The substitution energy and gap between filled and empty levels in this table belong to 8 point defects in crystals that contain calcium and result from calculations with HSE06 in VASP 6.6.1.

```
crystal	crystal structure	defect	substitution energy (eV)	gap between filled and empty levels (eV)
SrCa4O5	C2/m	S-doped, cell of 30 atoms	2.97	4.75
CaF2	fluorite	Mn-doped, cell of 24 atoms	3.77	6.99
CaMoO4	I4_1/a	Se-doped, cell of 24 atoms	4.34	3.19
CaV2O5	Pmmn	N-doped, cell of 32 atoms	3.62	2.92
CaTa4O11	P6_322	V-doped, cell of 32 atoms	2.83	3.73
CaAl2O4	P2_1/m	Sn-doped, cell of 28 atoms	6.84	1.17
Ca2PtO4	Pbam	S-doped, cell of 28 atoms	1.65	2.53
CaP	P-62m	Sb-doped, cell of 72 atoms	0.75	1.02
```

The gap between filled and empty levels is largest for Mn-doped CaF2, at 6.99 eV, and smallest for Sb-doped CaP, at 1.02 eV. The gap between filled and empty levels and the substitution energy show no clear relation in this table.

We treat the defects as neutral and take the pure elements as the source and sink for added or removed atoms.